## Table of lattice parameter a and elastic constant C33 for crystals of space group P-3m1 that contain arsenic

Calculated lattice parameter a and elastic constant C33 are given below for 12 crystals of space group P-3m1 that contain arsenic. All values were obtained with MACE-MPA-0 using MACE 0.3.16.

| crystal | a (Å) | C33 (GPa) |
|---|---|---|
| EuCd2SbAs | 4.6340 | 66 |
| SrCd2As2 | 4.5223 | 70 |
| BaSrCd4As4 | 4.5584 | 72 |
| GaIn2SbAs2 | 3.9857 | 79 |
| BaMg2As2 | 4.5189 | 84 |
| Mg3AsP | 4.2346 | 94 |
| MgBe2As2 | 3.8017 | 151 |
| VMnAs2 | 3.5177 | 201 |
| VCrAs2 | 3.4709 | 219 |
| Ta3Nb3As4C2 | 3.2487 | 268 |
| VMoAs2 | 3.3146 | 377 |
| VWAs2 | 3.2895 | 407 |

The lattice parameter a and the elastic constant C33 tend to move in opposite directions across the table. BaSrCd4As4 and SrCd2As2 run against this trend. The elastic constant C33 of BaSrCd4As4 is higher (72 GPa versus 70 GPa), while its lattice parameter a is larger (4.5584 Å versus 4.5223 Å). Splitting the table, the 4 crystals that contain vanadium give a mean elastic constant C33 of 301 GPa, while the others give 110 GPa. The highest elastic constant C33 here belongs to VWAs2 (407 GPa), and the lowest to EuCd2SbAs (66 GPa). Moving one element down its group gives the series VCrAs2 219 GPa, VMoAs2 377 GPa, VWAs2 407 GPa. The elastic constant C33 goes up at each step.